### Computed ionisation energy and minimum direct gap for films with (11-20) faces

This entry gives the calculated ionisation energy and minimum direct gap for 10 films with (11-20) faces, obtained with PW91 in VASP. The geometries rest on a prior relaxation with PBEsol, a different method from the one used for the values.

| crystal | crystal structure | film | ionisation energy (eV) | minimum direct gap (eV) |
|---|---|---|---|---|
| CdHgS2(11-20) | P3m1 | 6.2 Å | 5.955 | 1.73 |
| Al2AsP(11-20) | R3m | 13.8 Å | 5.521 | 1.27 |
| CdHgTeS(11-20) | P3m1 | 6.5 Å | 5.484 | 1.50 |
| GaInAs2(11-20) | R3m | 8.3 Å | 4.980 | 1.03 |
| Si3Ge(11-20) | R3m | 5.8 Å, H-capped | 4.854 | 1.49 |
| AgInTe2(11-20) | R3m | 4.4 Å | 4.693 | 1.01 |
| SiGe3(11-20) | P3m1 | 9.9 Å, H-capped | 4.586 | 1.36 |
| SiGeSn2(11-20) | R3m | 8.5 Å, H-capped | 4.571 | 0.97 |
| VGaC2(11-20) | P6_3mc | 8.3 Å | 4.521 | 0.49 |
| SnPb4TeSe4(11-20) | R3m | 6.5 Å | 4.456 | 0.55 |

A higher ionisation energy generally goes along with a larger minimum direct gap in this table, although the trend is not strict. Al2AsP(11-20) runs against this trend. Its ionisation energy is higher than that of Si3Ge(11-20) (5.521 eV against 4.854 eV), yet its minimum direct gap is smaller (1.27 eV against 1.49 eV). The table places CdHgS2(11-20) at the top in ionisation energy with 5.955 eV and SnPb4TeSe4(11-20) at the bottom with 4.456 eV.